# Change in volume per atom and maximum gap near the Fermi level of antimony-doped crystals

For 6 antimony-doped crystals we calculated the change in volume per atom and maximum gap near the Fermi level with optB88-vdW, using CP2K 2026.2. The results are collected in the table below.

| crystal | crystal structure | defect | change in volume (%) | max. gap near the Fermi level (eV) |
|---|---|---|---|---|
| Pb2SeS | R-3m | Sb-doped, cell of 28 atoms | 0.3 | 0.44 |
| Si2Ge | Pm | Sb-doped, cell of 24 atoms | 2.7 | 0.45 |
| W3MoTe2Se6 | Pmm2 | Sb-doped, cell of 24 atoms | 0.0 | 0.58 |
| Cs2TeI6 | Fm-3m | Sb-doped, cell of 36 atoms | -0.5 | 0.78 |
| WMoTeSe3 | Cm | Sb-doped, cell of 24 atoms | 1.2 | 0.86 |
| SnC | wurtzite | Sb-doped, cell of 36 atoms | 0.9 | 1.19 |

Of the crystals considered, Sb-doped SnC has the largest maximum gap near the Fermi level, at 1.19 eV, whereas Sb-doped Pb2SeS, at 0.44 eV, has the smallest. The data show no consistent trend linking the change in volume per atom to the maximum gap near the Fermi level.